A look at crystals that contain cadmium through their minimum direct gaps

None of the numbers in this table were measured. They are the minimum direct gaps of 15 crystals that contain cadmium, computed with HSE06@PBE in GPAW 26.7.0. These calculations start from structures that had already been relaxed, using PBEsol rather than the method applied here. The mean atomic mass was not computed in the calculations but derived from the formula.

| crystal | structure | minimum direct gap (eV) | mean atomic mass (u) |
|---|---|---|---|
| NaCdP | P6_3mc | 0.8 | 55.5 |
| ZnBeCd4Te4Se2 | P3m1 | 1.1 | 99.4 |
| Cd3HgSeS3 | P3m1 | 1.3 | 89.1 |
| Zn3CdO4 | P3m1 | 1.7 | 46.6 |
| MgZnCd3Te5 | Cm | 1.9 | 106.5 |
| MgCd2Te3 | I-4m2 | 2.0 | 105.3 |
| Lu2CdS4 | spinel | 2.1 | 84.4 |
| LiCd5O3F5 | R3m | 2.3 | 50.9 |
| MgCd5S6 | P3m1 | 2.3 | 64.9 |
| Cd2GeSnO6 | R3 | 2.5 | 51.2 |
| ZnIn4CdO8 | F-43m | 2.7 | 54.6 |
| Mg2Cd2SiGeO8 | Imm2 | 3.4 | 35.9 |
| Al2CdS4 | spinel | 3.5 | 42.1 |
| CaZnCd2F8 | Immm | 6.0 | 40.2 |
| Mg3CdF8 | Pmmm | 7.2 | 28.1 |

The minimum direct gap ranges from 0.8 eV for NaCdP up to 7.2 eV for Mg3CdF8. The minimum direct gap and the mean atomic mass are broadly linked in an inverse way, in that crystals with a larger minimum direct gap mostly show a lower mean atomic mass.

Compare MgCd2Te3 and NaCdP: the minimum direct gap is larger for MgCd2Te3 (2.0 eV, against 0.8 eV), while the mean atomic mass is higher (105.3 u, against 55.5 u). The 3 crystals that contain fluorine have a mean minimum direct gap of 5.2 eV, while the rest average 2.1 eV.